For 10 crystals that contain tin I have computed the densities of states near the Fermi level with rSCAN, using VASP. The results are collected in the table below. I did not relax the structures with the method used for the properties but beforehand, with PBEsol. Note that only the mean atomic mass is not calculated here: it is determined by the formula.

| crystal | DOS within 0.2 eV of the Fermi level (states/eV per atom) | mean atomic mass (u) |
|---|---|---|
| In3Ni2Au2Sn3 (P3m1) | 0.30 | 121 |
| HfSi3SnC3 (Cm) | 0.24 | 52 |
| In2AuSn2 (I4/mmm) | 0.40 | 133 |
| SiGe3Sn2 (Imm2) | 0.03 | 81 |
| GeSn (C2/m) | 0.41 | 96 |
| SnPb (R-3m) | 0.49 | 163 |
| Cu2AgSn (Heusler) | 0.21 | 88 |
| SnC (Pnnm) | 0.08 | 65 |
| SiGe2Sn (P3m1) | 0.03 | 73 |
| Si2Ge4SnPb (Fmm2) | 0.02 | 84 |

No crystal in the table exceeds SnPb in density of states near the Fermi level (0.49 states/eV per atom), and none falls below Si2Ge4SnPb (0.02 states/eV per atom). By and large, mean atomic mass and density of states near the Fermi level move in the same direction in this table. I note an exception in Si2Ge4SnPb and HfSi3SnC3. Although Si2Ge4SnPb has a higher mean atomic mass (84 u) than HfSi3SnC3 (52 u), its density of states near the Fermi level of 0.02 states/eV per atom is lower than the 0.24 states/eV per atom found for HfSi3SnC3. Among the crystals that contain silicon, of which there are 4, the density of states near the Fermi level averages 0.08 states/eV per atom, while among the rest it averages 0.32 states/eV per atom.